# Computed values for crystals that contain gallium: formation energy, elastic constant C13 and density

What follows is a table of 14 crystals that contain gallium. The formation energy, elastic constant C13 and density given for each were calculated in SevenNet 0.13.0 with SevenNet-0.

| crystal | structure | formation energy (eV/atom) | C13 (GPa) | density (g/cm³) |
|---|---|---|---|---|
| Ga2Ni2N | P4/mmm | 0.0501 | 102.1 | 7.737 |
| NbGa10Mo | R-3 | -0.1606 | 102.8 | 7.432 |
| GaBP2 | P3m1 | -0.1868 | 72.3 | 3.785 |
| AlGa4As4N | R3m | -0.2299 | 38.3 | 4.811 |
| Ga7Sb2P5 | R3m | -0.2977 | 41.1 | 4.588 |
| Ga5Co2Ru3 | R-3m | -0.3337 | 137.6 | 9.623 |
| AlGa2SbP2 | P3m1 | -0.3377 | 45.1 | 4.175 |
| GaInSe3 | R3c | -0.4137 | 14.8 | 5.472 |
| Hf4AlGaC2 | P-6m2 | -0.7546 | 100.1 | 10.326 |
| AlGaB2N4 | P3m1 | -0.7548 | 140.4 | 4.270 |
| MgGa2Se4 | I-4 | -0.7978 | 27.2 | 4.342 |
| AlGaO3 | R3 | -2.3910 | 77.5 | 4.909 |
| Sc2AlGaO6 | P-6m2 | -3.0182 | 130.3 | 4.278 |
| La2AlGaO6 | R-3 | -3.0240 | 96.7 | 6.701 |

Between the elastic constant C13 and the density no clear relation can be seen in this table. The highest elastic constant C13 in the table belongs to AlGaB2N4 (140.4 GPa), the lowest to GaInSe3 (14.8 GPa).